The table below lists the density, lattice parameter c, minimum optical phonon frequency and mean nearest-neighbour distance of 6 crystals of space group I-4m2, which I calculated with PBE+D3(BJ) in SIESTA 5.4.2.

```
crystal,density (g/cm³),c (Å),min. optical phonon at Γ (cm⁻¹),mean nearest-neighbour distance (Å)
In3As2N,5.83,17.15,36.1,2.46
AlIn2Sb3,5.19,19.26,37.3,2.76
Ga2InAs3,5.28,17.63,52.8,2.51
AlIn2P3,4.04,17.30,61.2,2.47
Ga3As2N,5.45,15.83,62.2,2.27
Al3As2N,3.79,15.24,77.3,2.22
```

- If we sort the table by minimum optical phonon frequency, In3As2N comes at one end with 36.1 cm⁻¹ and Al3As2N at the other with 77.3 cm⁻¹.
- If I compare two crystals from the table, the one with the larger mean nearest-neighbour distance more often than not has the lower minimum optical phonon frequency.
- Compare Ga2InAs3 and In3As2N. The mean nearest-neighbour distance is 2.51 Å for Ga2InAs3 and 2.46 Å for In3As2N, the minimum optical phonon frequency 52.8 cm⁻¹ and 36.1 cm⁻¹. Here the crystal with the larger mean nearest-neighbour distance has the higher minimum optical phonon frequency, contrary to the trend.
- Going down the group in the series Al3As2N 77.3 cm⁻¹, Ga3As2N 62.2 cm⁻¹, In3As2N 36.1 cm⁻¹, the minimum optical phonon frequency falls at every step.
- In3As2N and AlIn2P3 have nearly the same mean nearest-neighbour distance (2.46 Å and 2.47 Å), but their minimum optical phonon frequency differs clearly: 36.1 cm⁻¹ against 61.2 cm⁻¹.